Each of the 7 crystals that contain zinc in the table was calculated with r2SCAN in the unnamed plane-wave code, and the columns give the resulting mean nearest-neighbour distance and maximum zone-centre phonon frequency without LO shift.

| crystal | structure | mean nearest-neighbour distance (Å) | max. phonon at Γ, no LO shift (cm⁻¹) |
|---|---|---|---|
| ZnSnSb2 | P-4m2 | 2.6911 | 198.4 |
| TaZn2 | cubic Laves | 2.6319 | 338.2 |
| Zn4Te3Se | P-4m2 | 2.5851 | 209.4 |
| LiZnPt2 | P4/mmm | 2.5751 | 457.8 |
| Zn4Se3S | P-6m2 | 2.3691 | 280.3 |
| Li2ZnSiSe2S2 | C2 | 2.2705 | 511.8 |
| ZnN | zinc blende | 1.9587 | 422.7 |

- Crystals with a larger mean nearest-neighbour distance mostly have a lower maximum zone-centre phonon frequency without LO shift, though not without exception.
- TaZn2 has a larger mean nearest-neighbour distance than Zn4Te3Se (2.6319 Å against 2.5851 Å), yet its maximum zone-centre phonon frequency without LO shift is higher: 338.2 cm⁻¹ against 209.4 cm⁻¹.
- Zn4Te3Se and LiZnPt2 have nearly the same mean nearest-neighbour distance, 2.5851 Å and 2.5751 Å, but clearly different maximum zone-centre phonon frequency without LO shift: 209.4 cm⁻¹ against 457.8 cm⁻¹.
- The largest mean nearest-neighbour distance in the table belongs to ZnSnSb2 (2.6911 Å), the smallest to ZnN (1.9587 Å).